Calculated volume per atom and density for crystals that contain oxygen

Using VASP, the volume per atom and density of the 10 crystals that contain oxygen collected in this table were computed with revPBE+D3(BJ). No calculation is involved in the mean atomic mass, which follows from the composition given by the formula.

```
crystal,structure,volume per atom (Å³),density (g/cm³),mean atomic mass (u)
BaTiO3,P4mm,13.08,5.92,46.6
BiClO,P4/nmm,18.45,7.81,86.8
PbTiO3,cubic perovskite,12.23,8.23,60.6
KTaO3,cubic perovskite,12.90,6.90,53.6
MgO,rock salt,9.17,3.65,20.2
Al2O3,R-3,8.95,3.78,20.4
CO2,I-42d,7.77,3.13,14.7
BaTiO3,cubic perovskite,12.86,6.02,46.6
SnO2,rutile,12.40,6.73,50.2
SnO2,fluorite,11.15,7.48,50.2
```

Moving to entries with a larger volume per atom, one usually finds that the mean atomic mass is higher as well. This does not hold for BaTiO3 (P4mm) compared with PbTiO3. With a larger volume per atom, 13.08 Å³ versus 12.23 Å³, BaTiO3 (P4mm) nonetheless has a lower mean atomic mass, 46.6 u versus 60.6 u. Among these crystals, BiClO has the largest volume per atom, 18.45 Å³, and CO2 the smallest volume per atom, 7.77 Å³.